The following volume per atom, transverse speed of sound and band gap values were obtained from VASP calculations with PBE+D3. The set comprised 7 crystals of two elements.

| crystal | volume per atom (Å³) | transverse speed of sound (km/s) | band gap (eV) |
|---|---|---|---|
| CdTe (wurtzite) | 34.889 | 1.454 | 0.73 |
| CdSe (wurtzite) | 28.633 | 1.535 | 0.62 |
| AlSb (zinc blende) | 29.732 | 2.665 | 1.24 |
| GaAs (wurtzite) | 23.226 | 2.825 | 0.31 |
| Mg3P2 (P-3m1) | 18.984 | 3.648 | 1.20 |
| SiC (P6_3mc) | 10.395 | 7.685 | 2.23 |
| SiC (zinc blende) | 10.404 | 7.712 | 1.36 |

The transverse speed of sound ranged from 1.454 km/s for CdTe to 7.712 km/s for SiC (zinc blende). Crystals with a larger volume per atom generally had a lower transverse speed of sound. AlSb and CdSe went against this trend. AlSb had the larger volume per atom of the two (29.732 Å³ against 28.633 Å³), yet its transverse speed of sound was higher: 2.665 km/s against 1.535 km/s. Band gaps calculated with PBE+D3 were usually smaller than measured ones.